The mean nearest-neighbour distance, minimum direct gap and density shown here for 14 crystals that contain antimony were obtained by calculation, with rev-vdW-DF2 as the method and VASP as the program.

| crystal | structure | mean nearest-neighbour distance (Å) | minimum direct gap (eV) | density (g/cm³) |
|---|---|---|---|---|
| Tl6SbPO6 | Cm | 2.1054 | 0.98 | 8.066 |
| Bi3SbTe6 | R3m | 3.1052 | 0.17 | 7.340 |
| PbBi2Sb2Te7 | P3m1 | 3.1148 | 0.20 | 7.220 |
| SnBiSbTe4 | C2/m | 3.0854 | 0.18 | 6.823 |
| BiSbTe2S | Cm | 2.9129 | 0.53 | 6.717 |
| Sb2TeSe2 | R-3m | 2.9031 | 0.17 | 6.094 |
| NbSn2SbO6 | Pmm2 | 2.0402 | 1.22 | 5.702 |
| B2SbAs | P-4m2 | 2.1549 | 0.90 | 5.657 |
| CuSn2SbF8 | P4mm | 2.1960 | 1.67 | 5.407 |
| ScGe2SbSe5 | P3m1 | 2.7446 | 0.65 | 5.406 |
| SbSBr | Pnma | 2.6710 | 1.76 | 4.871 |
| TiSb2O6F2 | P-3m1 | 1.8879 | 1.41 | 4.535 |
| Mg2SiSnSb4 | I-4 | 2.6931 | 0.56 | 4.313 |
| CuSn2SbCl8 | P4mm | 2.5953 | 0.46 | 3.633 |

Of all the crystals listed, PbBi2Sb2Te7 has the largest mean nearest-neighbour distance (3.1148 Å) and TiSb2O6F2 the smallest (1.8879 Å). As a rule, though not a strict one, the crystals with a larger minimum direct gap are those with a smaller mean nearest-neighbour distance. The tendency does not always hold. For SbSBr the minimum direct gap is 1.76 eV, for Tl6SbPO6 it is 0.98 eV. The mean nearest-neighbour distance of SbSBr is 2.6710 Å, which is larger than the 2.1054 Å of Tl6SbPO6.